GPAW calculations at the WC level were carried out for 6 films with (11-20) faces, and the resulting electron affinity, ionisation energy and band gap are tabulated below. The crystal structures were relaxed beforehand with LDA.

```
crystal          crystal structure             film  electron affinity (eV)  ionisation energy (eV)  band gap (eV)
Si2Ge3Sn(11-20)               P3m1  8.0 Å, H-capped                    3.22                     4.4            1.2
B3SbAsP(11-20)                P3m1            6.8 Å                    4.64                     5.0            0.3
ZnSiAsP(11-20)                 R3m            7.7 Å                    4.68                     5.2            0.5
AlInAsP(11-20)                 R3m            4.1 Å                    3.61                     5.5            1.9
Zn2TeSe(11-20)                P3m1            8.2 Å                    3.47                     5.5            2.0
Zn2AsBr(11-20)                 R3m            4.0 Å                    3.15                     5.7            2.6
```

The largest electron affinity in the table is found for ZnSiAsP(11-20) (4.68 eV), the smallest for Zn2AsBr(11-20) (3.15 eV). The band gap is mostly smaller where the electron affinity is larger. Against this trend, the band gap of ZnSiAsP(11-20) (0.5 eV) is larger than that of B3SbAsP(11-20) (0.3 eV), even though the electron affinity of ZnSiAsP(11-20) (4.68 eV) is larger than that of B3SbAsP(11-20) (4.64 eV). The 3 crystals that contain phosphorus have a mean electron affinity of 4.31 eV, the others one of 3.28 eV.